Calculated bulk modulus, elastic constant C13 and Young's modulus of crystals that contain lanthanum

We calculate the bulk modulus, elastic constant C13 and Young's modulus of 13 crystals that contain lanthanum with PET-MAD-S 1.6, using UPET, and collect the results in the table below. Whether each crystal can be made lies outside what these calculations show, and some exist only on paper.

| crystal | structure | bulk modulus (GPa) | C13 (GPa) | Young's modulus (GPa) |
|---|---|---|---|---|
| KLaTe2 | R-3m | 25 | 15.4 | 39.0 |
| LaAlGaSb3 | P3m1 | 41 | 27.6 | 47.7 |
| La4ZnHgSe8 | I-4 | 44 | 35.7 | 43.9 |
| La2MgCdAg4 | P4/mmm | 59 | 54.5 | 10.9 |
| La2Be3As4 | P-6m2 | 63 | 27.5 | 74.3 |
| La2CF | R-3m | 70 | 38.6 | 117.5 |
| La2AsClF2 | P4mm | 75 | 60.1 | 80.7 |
| LaGa3Ag | I-4m2 | 76 | 56.6 | 95.9 |
| La2CdPd4Pb | P-3m1 | 81 | 60.5 | 69.1 |
| LaGaPt | P-62m | 83 | 73.0 | 73.5 |
| La2PN | R-3m | 95 | 69.7 | 121.4 |
| LaPt2Sn | P4/mmm | 102 | 82.7 | 35.6 |
| LaScAlN3 | P3m1 | 166 | 84.0 | 212.3 |

The elastic constant C13 and the bulk modulus tend to move together: where the elastic constant C13 is higher, the bulk modulus is usually higher too. La4ZnHgSe8 departs from this tendency. Its elastic constant C13 is higher than that of La2Be3As4 (35.7 GPa against 27.5 GPa), but its bulk modulus is lower (44 GPa against 63 GPa). Close values of the elastic constant C13 (82.7 GPa for LaPt2Sn, 84.0 GPa for LaScAlN3) do not bring close values of the bulk modulus, which are 102 GPa and 166 GPa. Among the crystals, LaScAlN3 reaches the highest elastic constant C13 with 84.0 GPa, while KLaTe2 shows the lowest elastic constant C13 with 15.4 GPa.